### Volume per atom and minimum direct gap of crystals of space group I4/mmm

Here are 9 crystals of space group I4/mmm. For each one the table gives the volume per atom and minimum direct gap. These are calculated values, from PBEsol runs in Quantum ESPRESSO 7.5.

| crystal | volume per atom (Å³) | minimum direct gap (eV) |
|---|---|---|
| HfTi2O6 | 9.652 | 1.28 |
| Hf2TiO6 | 10.173 | 1.47 |
| Ti3Bi4O12 | 12.381 | 2.41 |
| GaO | 13.686 | 1.53 |
| Sr2SnO4 | 14.768 | 3.18 |
| Na2HgO2 | 15.441 | 1.84 |
| Rb2MgF4 | 16.117 | 6.55 |
| Na3BrCl2 | 23.495 | 4.54 |
| K2MgCl4 | 26.571 | 5.13 |

- Of all the crystals here, K2MgCl4 has the largest volume per atom: 26.571 Å³. At the other end sits HfTi2O6, with 9.652 Å³.
- Here volume per atom and minimum direct gap mostly rise together. A larger volume per atom usually comes with a larger minimum direct gap.
- GaO and Ti3Bi4O12 break the pattern. With 13.686 Å³ against 12.381 Å³, GaO has the larger volume per atom. Its minimum direct gap of 1.53 eV is smaller than the 2.41 eV of Ti3Bi4O12.
- The mean volume per atom is 12.684 Å³ for the 6 crystals that contain oxygen, and 22.061 Å³ for the rest.